### Computed band gap and effective electron mass of selected crystals that contain tin

For 7 crystals that contain tin, the band gap and effective electron mass were calculated with VASP at the HLE16 level. The results are given in the table. Prior to these calculations, the structures were relaxed with HSE06. Unlike the other quantities, the mean atomic mass follows from the composition alone and was not obtained from the calculations.

| crystal | band gap (eV) | mean atomic mass (u) | electron mass (mₑ) |
|---|---|---|---|
| Ge3Sn3N8 (Imm2) | 0.805 | 49.0 | 0.136 |
| SiGe2Sn3N8 (Cm) | 0.998 | 45.8 | 0.163 |
| Si2GeSn3N8 (Cm) | 1.564 | 42.6 | 0.217 |
| Si3Sn3N8 (Imm2) | 1.899 | 39.5 | 0.242 |
| SnS2 (Fd-3m) | 1.904 | 60.9 | 0.618 |
| Zn2GeSnO6 (R3) | 3.098 | 41.8 | 0.296 |
| Zn2SiSnO6 (R3) | 3.576 | 37.4 | 0.341 |

A larger band gap is, in most cases, accompanied by a larger effective electron mass. A departure from this tendency is seen for Zn2GeSnO6 and SnS2. Although the band gap of Zn2GeSnO6 (3.098 eV) is larger than that of SnS2 (1.904 eV), its effective electron mass is smaller, at 0.296 mₑ against 0.618 mₑ. The extremes of the effective electron mass are given by SnS2 with 0.618 mₑ at the upper end and by Ge3Sn3N8 with 0.136 mₑ at the lower end.